# Crystals of space group P312: maximum lasting d-shell moment and maximum instantaneous d-shell moment

This log entry collects the maximum lasting d-shell moment and maximum instantaneous d-shell moment of 7 crystals of space group P312, calculated at the PBEsol+DMFT level in w2dynamics 1.1.5 on the bands of Quantum ESPRESSO 7.5. No relaxation was part of these runs. The structures had already been relaxed with r2SCAN. The DMFT results are for the paramagnetic state at 600 K. The mean atomic mass is not a calculated result but follows directly from the formula.

```
crystal	max. lasting moment of a d shell (μB)	mean atomic mass (u)	max. instantaneous moment of a d shell (μB)
TiAl10W	0.4	41.79	1.695
Al10WMo	0.1	45.80	1.726
NbAl10W	0.2	45.55	1.752
BaWMoO6	1.7	57.01	2.108
KMnAgCl6	3.2	46.07	3.433
KNaMnCl6	3.2	36.64	3.451
KMnCuCl6	4.1	41.14	4.228
```

Looking down the maximum instantaneous d-shell moment column, the values run from 1.695 μB for TiAl10W to 4.228 μB for KMnCuCl6. Sorting by maximum instantaneous d-shell moment roughly sorts by maximum lasting d-shell moment as well, with a larger maximum instantaneous d-shell moment usually meaning a larger maximum lasting d-shell moment. An exception is Al10WMo against TiAl10W. Its maximum instantaneous d-shell moment is larger (1.726 μB against 1.695 μB), yet its maximum lasting d-shell moment is smaller (0.1 μB against 0.4 μB). The 3 crystals that contain potassium have a mean maximum instantaneous d-shell moment of 3.704 μB, against 1.820 μB for the rest.